**Minimum direct gap and ionisation energy of films that contain bromine**

Using r2SCAN as implemented in GPAW 26.7.0, the minimum direct gap and ionisation energy of 7 films that contain bromine were calculated. The results are shown below. The calculations start from structures that had been relaxed beforehand with PBEsol.

| crystal | crystal structure | film | minimum direct gap (eV) | ionisation energy (eV) |
|---|---|---|---|---|
| RbBr(110) | rock salt | 4.8 Å | 4.9 | 6.0 |
| RbInBr4(010) | P2_1/c | 3.6 Å | 3.0 | 6.6 |
| Si4Br(111) | – | 13 Å, H-capped, Br at the surface | 1.9 | 5.5 |
| Cs2Ga2Br3Cl3(110) | Fmm2 | 11.3 Å | 1.2 | 5.7 |
| Cu2BrCl(010) | Pmc2_1 | 19.9 Å | 1.2 | 5.2 |
| SrCaPBr(110) | P4/mmm | 9.2 Å | 0.9 | 3.4 |
| Si3GeBr(010) | – | 13 Å, H-capped, Br at the surface | 0.8 | 5.5 |

The minimum direct gap and the ionisation energy tend to rise together: a larger minimum direct gap usually comes with a higher ionisation energy. For Si4Br(111) (minimum direct gap 1.9 eV, ionisation energy 5.5 eV) and Cs2Ga2Br3Cl3(110) (minimum direct gap 1.2 eV, ionisation energy 5.7 eV), the tendency fails: the larger minimum direct gap belongs to Si4Br(111), yet its ionisation energy is lower.